Surface energy and electron affinity for a set of films that contain lanthanum

Calculations with HSE06 in the unnamed plane-wave code gave the surface energy and electron affinity of the 8 films that contain lanthanum in this table.

```
crystal,crystal structure,film,surface energy (J/m²),electron affinity (eV)
LaBiTeO2(100),I4mm,4.0 Å,0.546,2.50
La2MgMnO6(11-20),R-3,8.2 Å,1.196,3.81
LaNbO4(101),I4_1/a,14.6 Å,0.923,0.88
LaZnPO(101),P4/nmm,10.9 Å,0.826,1.27
LaBiO4(001),C2/c,4.1 Å,0.645,4.19
La2SeNF(110),C2/m,15.1 Å,0.822,1.88
LaTaO4(110),Cmc2_1,7.6 Å,0.939,1.27
LaAs2(001),P2_1/c,5.1 Å,0.970,3.07
```

The electron affinity ranges from 0.88 eV for LaNbO4(101) to 4.19 eV for LaBiO4(001). Across this table, electron affinity and surface energy vary without a clear connection.